A computational survey of volume per atom and isotopically pure lattice thermal conductivity at 300 K in crystals that contain sulfur

Using VASP at the r2SCAN+D3(BJ) level, I obtained the volume per atom and isotopically pure lattice thermal conductivity at 300 K for 8 crystals that contain sulfur, as tabulated below. The mean atomic mass in the table is not a result of the calculations but follows directly from each formula.

```
crystal           volume per atom (Å³)  lattice thermal conductivity at 300 K, single isotopes (W/(m K))  mean atomic mass (u)
WS2 (P6_3/mmc)                  17.963                                                             185.0                  82.7
BS (P-3m1)                      13.782                                                             169.4                  21.4
BeS (P-3m1)                     15.585                                                              70.0                  20.5
MoSeS (P-6m2)                   19.116                                                              53.6                  69.0
HfS2 (CdI2 type)                22.180                                                              14.0                  80.9
HfS2 (R-3m)                     22.671                                                              13.1                  80.9
ZrHf2S6 (P-31m)                 22.352                                                               9.6                  71.2
Zr2HfS6 (P-31m)                 22.525                                                               8.8                  61.5
```

As a rule, though not without exceptions, the crystals with a higher isotopically pure lattice thermal conductivity at 300 K are those whose volume per atom is smaller. Compare WS2 and BS. The isotopically pure lattice thermal conductivity at 300 K of WS2 is higher (185.0 W/(m K) against 169.4 W/(m K)), but its volume per atom is larger (17.963 Å³ against 13.782 Å³), contrary to the tendency. I find the highest isotopically pure lattice thermal conductivity at 300 K for WS2 and the lowest for Zr2HfS6, at 185.0 W/(m K) and 8.8 W/(m K) respectively.